The table lists outward shift of the neighbours and maximum shift of a host atom for 14 indium vacancies in crystals that contain phosphorus. I calculated all values with SevenNet-0 in SevenNet.

| crystal | crystal structure | defect | mean outward shift of neighbours (Å) | max. shift of a host atom (Å) |
|---|---|---|---|---|
| Ga2In2AsPN2 | Pm | In vacancy (site 4 of 4), cell of 23 atoms | 0.4 | 0.454 |
| In4AsP2N | R3m | In vacancy (next to 1 N), cell of 31 atoms | 0.2 | 0.357 |
| In5As3P2 | R3m | In vacancy (site 5 of 5), cell of 29 atoms | -0.2 | 0.411 |
| In4SbAs2P | P3m1 | In vacancy (next to 3 As and 1 Sb), cell of 31 atoms | -0.2 | 0.283 |
| In3AsP2 | I-4m2 | In vacancy (next to 4 P), cell of 29 atoms | -0.3 | 0.291 |
| In3SbAsP | Imm2 | In vacancy (next to 2 As and 2 P), cell of 29 atoms | -0.3 | 0.415 |
| GaInP2 | P-4m2 | In vacancy, cell of 31 atoms | -0.4 | 0.391 |
| In2AsP | P-4m2 | In vacancy, cell of 31 atoms | -0.4 | 0.479 |
| AlIn4P5 | Cm | In vacancy (site 4 of 4), cell of 29 atoms | -0.4 | 0.432 |
| InBP2 | R3m | In vacancy, cell of 27 atoms | -0.4 | 0.770 |
| Ga2In2AsP3 | Pmm2 | In vacancy (next to 2 As and 2 P), cell of 31 atoms | -0.4 | 0.510 |
| AlInP2 | R3m | In vacancy, cell of 27 atoms | -0.4 | 0.466 |
| Al5In2P7 | R3m | In vacancy (site 1 of 2), cell of 41 atoms | -0.4 | 0.442 |
| In4SbP3 | P-43m | In vacancy, cell of 31 atoms | -0.6 | 2.027 |

Crystals with a larger outward shift of the neighbours mostly have a smaller maximum shift of a host atom. Compare the In vacancy in Ga2In2AsPN2 and the In vacancy in GaInP2. The outward shift of the neighbours of the In vacancy in Ga2In2AsPN2 is larger (0.4 Å against -0.4 Å), but its maximum shift of a host atom, 0.454 Å, is larger than that of the In vacancy in GaInP2, 0.391 Å. 3 crystals contain antimony. Their maximum shift of a host atom averages 0.908 Å, against 0.455 Å for the remaining ones.